Minimum optical phonon frequency, refractive index and band gap in a set of crystals of space group Pnma that contain fluorine

For this report, the minimum optical phonon frequency, refractive index and band gap of 6 crystals of space group Pnma that contain fluorine were calculated with PBE using the unnamed plane-wave code, and the results are collected in the following table. The mean atomic mass is included for comparison, and it is obtained from the chemical formula rather than from the calculations.

| crystal | min. optical phonon at Γ (cm⁻¹) | mean atomic mass (u) | long-wavelength refractive index | band gap (eV) |
|---|---|---|---|---|
| PbF2 | 24.48 | 82 | 1.867 | 4.4 |
| GeF2 | -96.46 | 37 | 1.670 | 3.8 |
| SrF2 | 51.37 | 42 | 1.540 | 7.0 |
| CaF2 | 81.64 | 26 | 1.550 | 7.5 |
| CdF2 | 47.48 | 50 | 1.745 | 2.8 |
| BaF2 | 35.14 | 58 | 1.587 | 7.0 |

- Crystals with a higher minimum optical phonon frequency tend to have a lower refractive index, although this is a general tendency and not a strict rule.
- When PbF2 and GeF2 are compared, the tendency is reversed: PbF2 has the higher minimum optical phonon frequency, 24.48 cm⁻¹ against -96.46 cm⁻¹, yet its refractive index is higher, 1.867 against 1.670.
- The minimum optical phonon frequency ranges from -96.46 cm⁻¹ for GeF2, which has the lowest minimum optical phonon frequency, up to 81.64 cm⁻¹ for CaF2, which has the highest minimum optical phonon frequency.
- Moving down the group in CaF2 81.64 cm⁻¹, SrF2 51.37 cm⁻¹, BaF2 35.14 cm⁻¹, where only one element is varied, the minimum optical phonon frequency becomes smaller with each step.

Whenever a frequency in the table is negative, it indicates an imaginary mode, and the structure is then not stable in this form.